I calculated the volume per atom, density and formation energy of 10 crystals of two elements with LDA in VASP, and the results are in the table below.

```
crystal,volume per atom (Å³),density (g/cm³),formation energy (eV/atom)
ThSe3 (P2_1/m),27.51,7.076,-1.329
RuSi (CsCl type),12.18,8.802,-0.694
GaPd2 (P-62m),14.01,11.165,-0.612
Ta2Si (I4/mcm),15.60,13.839,-0.573
PtMo (Pmma),14.70,16.436,-0.372
Ag3Au (Pmm2),16.20,13.341,-0.034
Cu3Ge (P6_3/mmc),11.92,9.167,-0.026
In3Sb (Pmm2),25.42,7.615,0.037
Ge3Sn (P6_3mc),25.36,5.510,0.060
Pd3Ir (P-3m1),14.14,15.016,0.073
```

I don't see a clear connection between the density and the formation energy in these results. Pd3Ir has the highest formation energy in the table, 0.073 eV/atom, and ThSe3 the lowest, -1.329 eV/atom.